A table of band gaps for crystals of space group P3m1

Below are calculated values of the band gaps for 11 crystals of space group P3m1, obtained with M06-2X in VASP 6.6.1. The crystal structures had been relaxed beforehand with r2SCAN. The mean atomic mass needs no calculation, as it follows from the formula alone.

| crystal | band gap (eV) | mean atomic mass (u) |
|---|---|---|
| Al5GaAs6 | 4.119 | 55 |
| Cd3Se2S | 3.997 | 88 |
| Al5GaP6 | 4.297 | 33 |
| AlGaTlP3 | 3.715 | 66 |
| Hg3Se2S | 2.398 | 132 |
| Al5GaN6 | 7.029 | 24 |
| AlB2N3 | 7.274 | 15 |
| AlGaInP3 | 4.161 | 51 |
| Zn3Se2S | 5.363 | 64 |
| AlGaBP3 | 3.877 | 33 |
| Al5GaSb6 | 3.477 | 78 |

The band gap tends to run against the mean atomic mass, being smaller for most crystals whose mean atomic mass is higher. A counterexample is Zn3Se2S, whose mean atomic mass (64 u) is higher than that of AlGaBP3 (33 u) but whose band gap (5.363 eV) is larger than the value for AlGaBP3 (3.877 eV). A further case is Cd3Se2S compared with AlGaTlP3: the mean atomic mass of Cd3Se2S is higher (88 u against 66 u), and still its band gap of 3.997 eV is larger than the 3.715 eV found for AlGaTlP3. The band gap drops steadily along Zn3Se2S 5.363 eV, Cd3Se2S 3.997 eV, Hg3Se2S 2.398 eV, as one element is replaced by the next heavier member of its group. Whether every one of these crystals can actually be made is not something these calculations show, and some are known only on paper.